## Crystals that contain nickel and their maximum atomic spin moment and volume per atom

Below you'll find maximum atomic spin moment and volume per atom for 11 crystals that contain nickel. These are calculated values. I used VASP with PBE. The mean atomic mass column comes straight from the formula, not from the calculations.

| crystal | max. spin moment of an atom (μB) | mean atomic mass (u) | volume per atom (Å³) |
|---|---|---|---|
| Sc6Ga8Tl8Ni7 (Fm-3m) | 0.00 | 99.08 | 18.2 |
| LaNi2B (P6_222) | 0.00 | 66.78 | 14.6 |
| Ca3Ni4Ge4 (I-43m) | 0.00 | 58.68 | 18.0 |
| La3Ni3P7 (Amm2) | 0.00 | 62.28 | 17.3 |
| FeCo2NiPt4 (P-4m2) | 2.93 | 126.59 | 13.6 |
| Mn5NiGeSn (Amm2) | 2.04 | 65.59 | 12.9 |
| K4Ni7Si2 (R-3m) | 0.15 | 47.95 | 19.0 |
| NiAg9Sn3 (P31m) | 0.00 | 106.59 | 18.9 |
| CrNiO3 (R3) | 2.29 | 31.74 | 9.5 |
| Fe7Co3NiPd3 (P4mm) | 2.97 | 67.55 | 12.5 |
| Co2Ni8PdPt (Pm) | 1.86 | 74.08 | 11.8 |

If you sort by maximum atomic spin moment, the volume per atom mostly drops as you go. A larger maximum atomic spin moment tends to mean a smaller volume per atom. Compare FeCo2NiPt4 with Co2Ni8PdPt. FeCo2NiPt4 has a larger maximum atomic spin moment (2.93 μB against 1.86 μB). Its volume per atom, though, is larger: 13.6 Å³ against 11.8 Å³. Likewise for K4Ni7Si2 and LaNi2B. For K4Ni7Si2 the maximum atomic spin moment is 0.15 μB, for LaNi2B it is 0.00 μB. So K4Ni7Si2 has the larger maximum atomic spin moment. But the volume per atom of K4Ni7Si2 (19.0 Å³) is larger than that of LaNi2B (14.6 Å³). Of these crystals, 3 contain cobalt. Their mean volume per atom is 12.6 Å³, against 16.1 Å³ for the rest.